## Crystals of two elements: Fermi velocities

The following table holds calculated values. It gives the Fermi velocities for 11 crystals of two elements. The calculations used PBE in GPAW 26.7.0. The crystal structures had been relaxed beforehand with a different method, PBEsol. The formula of each crystal gives its mean atomic mass. No calculation is involved in that value.

| crystal | structure | mean atomic mass (u) | mean Fermi velocity (×10⁵ m/s) |
|---|---|---|---|
| NiSe | P4_2/mmc | 68.83 | 2.52 |
| FeRh | CsCl type | 79.38 | 3.04 |
| NbRu | Cmmm | 96.99 | 4.48 |
| ZnPt | NiAs type | 130.23 | 5.73 |
| WMo2 | CdI2 type | 125.25 | 7.55 |
| WMo | Cmmm | 139.90 | 7.71 |
| LiAu3 | Cu3Au type | 149.46 | 9.64 |
| InAg2 | R-3m | 110.19 | 11.53 |
| CdHg3 | I4/mmm | 178.54 | 11.61 |
| LiBi | P4/mmm | 107.96 | 13.79 |
| Al3In | I4/mmm | 48.94 | 14.14 |

- The Fermi velocity ranges from 2.52 ×10⁵ m/s for NiSe to 14.14 ×10⁵ m/s for Al3In.
- In this table, the Fermi velocity and the mean atomic mass show no clear relation.
- InAg2 has a Fermi velocity of 11.53 ×10⁵ m/s, close to the 11.61 ×10⁵ m/s of CdHg3. Its mean atomic mass of 110.19 u is clearly apart from the 178.54 u of CdHg3.